### Results for sheets that contain niobium, in-plane Young's modulus and mean nearest-neighbour distance

The table lists the in-plane Young's modulus and mean nearest-neighbour distance of 6 sheets that contain niobium. All values were calculated with PET-OMat-S in UPET.

| crystal | in-plane Young's modulus (N/m) | mean nearest-neighbour distance (Å) |
|---|---|---|
| NbReS4 | 112.6 | 2.418 |
| NbWSeS3 | 88.3 | 2.457 |
| NbMoS4 | 83.1 | 2.434 |
| Nb3Se2S4 | 63.1 | 2.520 |
| NbFeSe4 | 56.2 | 2.463 |
| NbSe2 | 51.9 | 2.626 |

In most cases, a higher in-plane Young's modulus goes with a smaller mean nearest-neighbour distance. Exceptions may occur. NbWSeS3 is an exception. Its in-plane Young's modulus is higher than that of NbMoS4 (88.3 N/m against 83.1 N/m). Yet its mean nearest-neighbour distance, 2.457 Å, is larger than that of NbMoS4, 2.434 Å. At the top of the range in mean nearest-neighbour distance stands NbSe2, with 2.626 Å. At the bottom stands NbReS4, with 2.418 Å.